# Point defects in crystals that contain platinum: outward shift of the neighbours and maximum shift of a host atom

For 8 point defects in crystals that contain platinum, the outward shift of the neighbours and maximum shift of a host atom given here were computed at the MEAM level using LAMMPS.

```
crystal,crystal structure,defect,mean outward shift of neighbours (Å),max. shift of a host atom (Å)
TiPt8,I4/mmm,"Pt vacancy (next to 10 Pt and 2 Ti), cell of 26 atoms",-0.03,0.050
Cu3Pt,Cu3Au type,"Cu-on-Pt antisite, cell of 32 atoms",-0.03,0.028
FePt,R-3m,"Pt vacancy, cell of 31 atoms",-0.02,0.037
Pt2Mo,Immm,"Pt-on-Mo antisite, cell of 27 atoms",0.00,0.026
Ni2Pt,Immm,"Pt-on-Ni antisite, cell of 27 atoms",0.02,0.057
CuPt,R-3m,"Pt-on-Cu antisite, cell of 32 atoms",0.03,0.048
PtMo3,Pm-3n,"Pt-on-Mo antisite, cell of 32 atoms",0.06,0.215
Al3Pt2,P-3m1,"Pt-on-Al antisite (6-fold site), −0.8% biaxial strain in the (0001) plane, cell of 45 atoms",0.16,0.255
```

Among the crystals listed, the Pt-on-Al antisite in Al3Pt2 has the largest maximum shift of a host atom, at 0.255 Å, while the Pt-on-Mo antisite in Pt2Mo has the smallest, at 0.026 Å. Taken as a whole, the entries with a larger maximum shift of a host atom also show a larger outward shift of the neighbours in most cases. The trend does not hold for the Pt vacancy in TiPt8 and the Pt-on-Mo antisite in Pt2Mo. Although the maximum shift of a host atom of the Pt vacancy in TiPt8 is larger (0.050 Å compared with 0.026 Å), its outward shift of the neighbours of -0.03 Å is smaller than the 0.00 Å of the Pt-on-Mo antisite in Pt2Mo.